We start with 12 sheets that contain tellurium. Their mean nearest-neighbour distance, energy above the bulk, density of states near the Fermi level and layer spacing were calculated with rVV10 in the unnamed code, and the table shows the results.

```
crystal,form,mean nearest-neighbour distance (Å),energy above the bulk (J/m²),DOS within 0.2 eV of the Fermi level (states/eV per atom),layer spacing (Å)
Si2Te,2 layers,2.445,0.434,0.151,10.1524
ReWTeS3,2 layers,2.473,0.487,0.452,6.3098
VNi3Te8,2 layers,2.622,0.600,0.611,5.7398
ZrHfTeS3,3 layers,2.626,0.367,0.118,6.2880
CuTe,2 layers,2.632,0.430,0.410,7.1478
Ge2Te3,4 layers,2.678,0.455,0.488,7.0393
CrTe2,4 layers,2.723,0.626,0.576,6.2080
Hf2Te3S,3 layers,2.727,0.342,0.200,6.9573
ZrHfTe2Se2,2 layers,2.777,0.409,0.143,6.5849
Zr2TiWTe8,2 layers,2.824,0.483,0.624,6.7806
Zr2Te3Se,3 layers,2.847,0.438,0.213,6.7065
SnPbTeSe2,2 layers,2.896,0.530,0.421,10.0177
```

At one end of the range is Zr2TiWTe8, whose density of states near the Fermi level is highest in the table at 0.624 states/eV per atom, and at the other end is ZrHfTeS3, whose density of states near the Fermi level is lowest, at 0.118 states/eV per atom. A higher energy above the bulk and a higher density of states near the Fermi level tend to go together in these crystals, even if not every crystal fits the pattern. CrTe2 and Zr2TiWTe8 are an example that does not fit. Although the energy above the bulk of CrTe2 is higher (0.626 J/m², versus 0.483 J/m² for Zr2TiWTe8), its density of states near the Fermi level is lower (0.576 states/eV per atom, versus 0.624 states/eV per atom). We see a further exception when ZrHfTe2Se2 is compared with Hf2Te3S. Here ZrHfTe2Se2 has the higher energy above the bulk, 0.409 J/m² against 0.342 J/m² for Hf2Te3S. Its density of states near the Fermi level, however, is lower: 0.143 states/eV per atom for ZrHfTe2Se2 and 0.200 states/eV per atom for Hf2Te3S.